### Debye temperature, Young's modulus, volume per atom and Poisson's ratio of crystals that contain zirconium

So what we're looking at is Debye temperature, Young's modulus, volume per atom and Poisson's ratio for 15 crystals that contain zirconium, all calculated with PET-OMat-S in UPET 0.3.1.

| crystal | elastic Debye temperature (K) | Young's modulus (GPa) | volume per atom (Å³) | Poisson's ratio |
|---|---|---|---|---|
| Zr3TiRe8 (P3m1) | 269.5 | 172.3 | 17.309 | 0.38 |
| ZrHfSn2O8 (Pm) | 270.1 | 54.5 | 19.072 | 0.24 |
| ZrHfPd6 (P4/mmm) | 335.2 | 197.4 | 16.196 | 0.31 |
| ZrW2N3 (P-3m1) | 381.9 | 222.9 | 10.873 | 0.38 |
| CaZrAl8 (C2/m) | 399.7 | 80.5 | 19.284 | 0.29 |
| ZrCoSi2 (P4/mmm) | 411.1 | 141.8 | 14.297 | 0.32 |
| ZrNiSi2 (P4/mmm) | 417.8 | 144.8 | 14.560 | 0.31 |
| Zr2HfWSi4 (Pm) | 446.3 | 242.9 | 16.587 | 0.24 |
| Zr2HfNbSi4 (Pm) | 477.5 | 237.2 | 16.988 | 0.24 |
| Zr3HfN4 (Pm-3m) | 559.2 | 333.6 | 12.010 | 0.27 |
| Zr2SiN4 (Imma) | 560.6 | 205.9 | 11.995 | 0.32 |
| ZrTaV2Si8 (C222) | 592.4 | 269.2 | 14.299 | 0.22 |
| Zr5HfC2N4 (Pm) | 611.0 | 363.3 | 12.372 | 0.24 |
| Zr7HfC8 (C2/m) | 648.8 | 379.9 | 12.989 | 0.21 |
| ZrTiC2 (P4/nmm) | 759.5 | 384.1 | 11.749 | 0.21 |

Among these crystals, ZrTiC2 has the highest Young's modulus, 384.1 GPa, while ZrHfSn2O8 has the lowest, 54.5 GPa. Now compare Debye temperature with Young's modulus: crystals with a higher Debye temperature mostly have a higher Young's modulus too. Against the trend, CaZrAl8 has a higher Debye temperature than Zr3TiRe8, 399.7 K against 269.5 K, and a Young's modulus that is lower, 80.5 GPa against 172.3 GPa. We can write down one more exception with ZrCoSi2 and ZrHfPd6. The Debye temperature is higher for ZrCoSi2, 411.1 K compared with 335.2 K for ZrHfPd6. For Young's modulus, though, the value of ZrCoSi2, 141.8 GPa, is lower than the value of ZrHfPd6, 197.4 GPa. For the Young's modulus, the 3 crystals that contain carbon give a mean of 375.8 GPa, and all the others a mean of 191.9 GPa.